For 12 crystals that contain nitrogen, the table lists the Poisson's ratio, bulk modulus and mean nearest-neighbour distance as computed with PBEsol. I ran all calculations in VASP 6.6.1.

| crystal | Poisson's ratio | bulk modulus (GPa) | mean nearest-neighbour distance (Å) |
|---|---|---|---|
| CaMg2BiN (P4/mmm) | 0.1938 | 70 | 2.44 |
| Sc2SN (P4/mmm) | 0.2120 | 146 | 2.42 |
| Y3InN4 (R-3m) | 0.2499 | 172 | 2.39 |
| Y2Sc3N5 (Immm) | 0.2017 | 192 | 2.27 |
| ScInN2 (Pmc2_1) | 0.3578 | 139 | 2.11 |
| TiVN2 (P4/mmm) | 0.2575 | 320 | 2.07 |
| Ga2PN (R3m) | 0.2818 | 111 | 2.06 |
| Sc5AlN6 (R32) | 0.3174 | 174 | 2.06 |
| Sn3N4 (P6_3/m) | 0.3708 | 114 | 2.03 |
| Hf2N2O (I4/mmm) | 0.3819 | 170 | 2.01 |
| Al2B2P3N (Fmm2) | 0.2559 | 138 | 1.86 |
| RbN3 (P4/mmm) | 0.3662 | 21 | 1.66 |

I observe a tendency for the mean nearest-neighbour distance to decrease as the Poisson's ratio increases, with some exceptions. Compare ScInN2 and Al2B2P3N. The Poisson's ratio of ScInN2 is higher (0.3578 against 0.2559), but its mean nearest-neighbour distance is larger (2.11 Å against 1.86 Å), contrary to the tendency. At the upper end of the Poisson's ratio values lies Hf2N2O with 0.3819. At the lower end lies CaMg2BiN with 0.1938.